## Table of volume per atom, minimum direct gap, density and effective hole mass for crystals that contain phosphorus

For 13 crystals that contain phosphorus, the volume per atom, minimum direct gap, density and effective hole mass were calculated with r2SCAN, using VASP, and are collected in the table below.

```
crystal,volume per atom (Å³),minimum direct gap (eV),density (g/cm³),hole mass (mₑ)
TaRuP (half-Heusler),16.475,1.855,10.52,0.62
AlGa2As2P (P3m1),21.948,1.541,4.38,0.18
AlGa3InP5 (R3m),21.328,1.566,3.94,0.32
MgSiP2O8 (Amm2),10.111,4.477,3.32,2.41
Ba3AsPO8 (R3m),15.279,5.407,5.40,2.72
In5AsP4 (Cm),26.274,0.809,4.88,0.15
Al4Ga2AsP5 (Cm),20.789,1.978,3.18,0.33
B5As2P3 (R3m),12.451,2.939,3.96,0.26
AlIn3AsP3 (P3m1),24.993,1.068,4.48,0.22
Ag3PbP7 (P2_1/m),20.916,0.892,5.40,0.57
In8As5P3 (P2),27.419,0.418,5.25,0.08
YGaP2 (P-4m2),25.551,0.754,3.58,0.70
Ga3As2P (Cc),21.851,1.393,4.94,0.16
```

- The effective hole mass mostly runs against the volume per atom: crystals with a larger volume per atom generally show a smaller effective hole mass.
- The trend does not hold for YGaP2 and B5As2P3. Although YGaP2 has the larger volume per atom, 25.551 Å³ compared with 12.451 Å³, its effective hole mass of 0.70 mₑ is larger than that of B5As2P3, 0.26 mₑ.
- No crystal in the table has an effective hole mass above that of Ba3AsPO8, which is 2.72 mₑ, and none has one below that of In8As5P3, which is 0.08 mₑ.

Not all of these crystals are known to exist outside of calculations, and results of this kind do not decide whether they can be made.